### Computed bulk modulus and formation energy of selected crystals of space group Cm that contain phosphorus

The table below lists the bulk modulus and formation energy of 16 crystals of space group Cm that contain phosphorus. All values were calculated with PET-OMAD-S in UPET 0.3.1.

```
crystal      bulk modulus (GPa)  formation energy (eV/atom)
Al2Ga3As3P2                  71                     −0.3936
Al2Ga3As4P                   68                     −0.3739
GaIn4Sb2P3                   54                     −0.1330
Ca2As5P                      47                     −0.5887
Ga2In4As3P3                  61                     −0.2302
Al2In3SbP4                   64                     −0.2585
TaNbMo4P6                   206                     −0.8497
GaInB6P4N4                  136                     −0.1509
Al5AsP4                      79                     −0.5394
Ga5AsP4                      75                     −0.3821
Al4AsP3                      79                     −0.5318
AlGa2In3P6                   72                     −0.3032
GaIn2AsP2                    63                     −0.2393
Al6Sb2As3P                   63                     −0.3242
In5AsP2N2                    80                     −0.0237
In5AsP4                      63                     −0.2007
```

We see no clear trend connecting the bulk modulus to the formation energy here. TaNbMo4P6 has the highest bulk modulus in the table (206 GPa), and Ca2As5P the lowest (47 GPa).